### A comparison of outward shift of the neighbours and defect formation energy across point defects in crystals that contain molybdenum

The table below lists the outward shift of the neighbours and defect formation energy of 6 point defects in crystals that contain molybdenum, as calculated with PET-MAD-S 1.6 in UPET.

\begin{tabular}{lrrrr}
\hline
crystal & crystal structure & defect & mean outward shift of neighbours (Å) & defect formation energy (eV) \\
\hline
WMo2S6 & – & W vacancy, sheet, cell of 35 atoms & 0.001 & 6.008 \\
NiMoP2 & P6\_3/mmc & Mo-on-P antisite, cell of 32 atoms & 0.166 & 3.268 \\
TiMoC & P3m1 & C vacancy, cell of 26 atoms & 0.036 & 2.356 \\
WMoN2 & Pmm2 & N vacancy (next to 2 Mo and 4 W), cell of 31 atoms & 0.042 & 0.854 \\
W7Mo & P-4m2 & W-on-Mo antisite, cell of 32 atoms & 0.001 & -0.161 \\
WMo3N4 & P-6m2 & Mo-on-W antisite, cell of 32 atoms & 0.012 & -0.262 \\
\hline
\end{tabular}

The table offers no clear connection between the defect formation energy of a crystal and its outward shift of the neighbours. The defect formation energy is highest for the W vacancy in WMo2S6, at 6.008 eV, and lowest for the Mo-on-W antisite in WMo3N4, at −0.262 eV. Only neutral defects are treated here, and their energies are referenced to the pure elements with which atoms are exchanged.